Calculated distance to the site's neighbours, maximum gap near the Fermi level and change in volume per atom for point defects in crystals that contain sulfur

The table lists 14 point defects in crystals that contain sulfur with their distance to the site's neighbours, maximum gap near the Fermi level and change in volume per atom. All values were calculated with r2SCAN in the unnamed code.

<table>
<tr><th>crystal</th><th>crystal structure</th><th>defect</th><th>mean distance to neighbours (Å)</th><th>max. gap near the Fermi level (eV)</th><th>change in volume (%)</th></tr>
<tr><td>FePS</td><td>P2_1/c</td><td>6.25% Si</td><td>2.3096</td><td>0.6</td><td>0.26</td></tr>
<tr><td>Li3NbS4</td><td>P-43m</td><td>4.17% Ga</td><td>2.5391</td><td>1.6</td><td>1.55</td></tr>
<tr><td>BeS</td><td>zinc blende</td><td>12.5% Br</td><td>2.4899</td><td>2.3</td><td>3.61</td></tr>
<tr><td>PtS</td><td>P4_2/mmc</td><td>Al-doped, cell of 32 atoms</td><td>2.4134</td><td>0.3</td><td>0.04</td></tr>
<tr><td>K2MnS2</td><td>Ibam</td><td>25% As</td><td>2.4844</td><td>1.1</td><td>3.40</td></tr>
<tr><td>ZnCu2GeS4</td><td>Pmn2_1</td><td>25% Ga</td><td>2.3040</td><td>0.5</td><td>1.12</td></tr>
<tr><td>Cu2ZnSnS4</td><td>I-4</td><td>25% I</td><td>2.9462</td><td>0.7</td><td>15.50</td></tr>
<tr><td>Ag2HgSiSe2S2</td><td>C2</td><td>As-doped, cell of 32 atoms</td><td>2.3553</td><td>0.4</td><td>-0.31</td></tr>
<tr><td>GeS2</td><td>I-42d</td><td>3.12% Te</td><td>2.5394</td><td>2.3</td><td>1.76</td></tr>
<tr><td>CuInS2</td><td>P-4m2</td><td>Pb-doped, cell of 32 atoms</td><td>2.7168</td><td>0.7</td><td>1.87</td></tr>
<tr><td>CuBS2</td><td>I-42d</td><td>Zn-doped, cell of 40 atoms</td><td>2.3088</td><td>1.8</td><td>0.49</td></tr>
<tr><td>CdHgS2</td><td>Pna2_1</td><td>Au-doped, cell of 32 atoms</td><td>2.4820</td><td>0.5</td><td>-1.00</td></tr>
<tr><td>NaLuS2</td><td>R-3m</td><td>K-doped, cell of 28 atoms</td><td>2.9881</td><td>2.7</td><td>2.52</td></tr>
<tr><td>CdS</td><td>zinc blende</td><td>Lu-doped, cell of 32 atoms</td><td>2.5560</td><td>1.7</td><td>1.80</td></tr>
</table>

Cu2ZnSnS4 with 25% I has the largest change in volume per atom in the table, at 15.50 %. Au-doped CdHgS2 has the smallest change in volume per atom, at -1.00 %. Compare the change in volume per atom with the distance to the site's neighbours. In most cases the crystal whose change in volume per atom is larger also has the larger distance to the site's neighbours.

ZnCu2GeS4 with 25% Ga and Au-doped CdHgS2 break the pattern. With 1.12 % against -1.00 %, ZnCu2GeS4 with 25% Ga has the larger change in volume per atom. Its distance to the site's neighbours of 2.3040 Å is smaller than the 2.4820 Å of Au-doped CdHgS2. BeS with 12.5% Br and Pb-doped CuInS2 also break the pattern. BeS with 12.5% Br has the larger change in volume per atom, at 3.61 % against 1.87 %. Yet its distance to the site's neighbours is smaller: 2.4899 Å against 2.7168 Å.